For 12 films with (010) faces, the ionisation energy, band gap and electron affinity were calculated at the SCAN level in VASP. The results are tabulated below. Before these calculations, all structures were relaxed with r2SCAN.

```
crystal         crystal structure    film  ionisation energy (eV)  band gap (eV)  electron affinity (eV)
NaHO(010)                  P2_1/m   8.4 Å                   4.480          3.229                   1.251
B3SbAs2(010)                 Imm2  20.9 Å                   4.856          0.174                   4.682
CaCd2C3N6(010)               C2/m  16.0 Å                   5.430          2.814                   2.617
InAlN2(010)                    Cm   8.3 Å                   5.480          1.339                   4.141
AlIn2AsP2(010)                 Cm   6.2 Å                   5.500          0.864                   4.637
CaH2(010)                    Pnma   3.5 Å                   5.754          4.073                   1.682
Ta2O5(010)                   Cmmm  19.7 Å                   5.905          1.320                   4.585
Al2Se3(010)                    Cc   6.7 Å                   6.146          2.538                   3.608
InAgS2(010)                Pna2_1   4.1 Å                   6.190          2.312                   3.877
LiGaO2(010)                Pna2_1   9.6 Å                   6.771          3.261                   3.511
TiO2(010)                    Pbcn   8.4 Å                   7.491          2.944                   4.547
V2CdO6(010)                  C2/m   5.4 Å                   7.896          2.916                   4.980
```

In most cases, the crystals with the larger electron affinity showed the smaller band gap. V2CdO6(010) and InAlN2(010) went against this trend. V2CdO6(010) had the larger electron affinity of the two (4.980 eV against 4.141 eV), yet its band gap was larger: 2.916 eV against 1.339 eV. The tendency also failed for TiO2(010) compared with Al2Se3(010). The electron affinity was larger for TiO2(010), at 4.547 eV against 3.608 eV for Al2Se3(010), and yet the band gap of TiO2(010), at 2.944 eV, was larger than the 2.538 eV of Al2Se3(010). Of all entries, V2CdO6(010) had the largest electron affinity (4.980 eV) and NaHO(010) the smallest (1.251 eV).